The values of transverse speed of sound, elastic constant C13 and bulk modulus below were calculated, not measured. They cover 11 crystals that contain tantalum and were obtained with SevenNet-l3i5 in SevenNet.

```
crystal       structure  transverse speed of sound (km/s)  C13 (GPa)  bulk modulus (GPa)
Hf2TaC3           P-3m1                              3.58        168               265.8
TiTa3NbC5           R3m                              3.82        208               293.3
TiTa2V5C4          P3m1                              3.08        145               200.2
Ta3Nb3AlPt           R3                              1.95        168               192.3
Hf3Ta3Al6C10      P-3m1                              3.59        122               211.6
TaNbC2           P4/mmm                              3.86        136               309.8
Ta3Al3N8            P-6                              2.37         98               129.6
Ta3VCN3            P3m1                              3.37        172               326.8
ZrHf2TaN4         I-4m2                              2.83        170               279.3
TaCo2Cu          P4/mmm                              2.38        204               216.2
Ta2Al3C4       P6_3/mmc                              2.82        124               206.0
```

As a tendency, a higher bulk modulus goes with a higher transverse speed of sound. ZrHf2TaN4 and Hf3Ta3Al6C10 go against the tendency. The bulk modulus is higher for ZrHf2TaN4, at 279.3 GPa against 211.6 GPa. Its transverse speed of sound is still lower, at 2.83 km/s against 3.59 km/s. TaCo2Cu and TiTa2V5C4 are another exception. TaCo2Cu has the higher bulk modulus, at 216.2 GPa against 200.2 GPa. Yet its transverse speed of sound is lower, at 2.38 km/s against 3.08 km/s.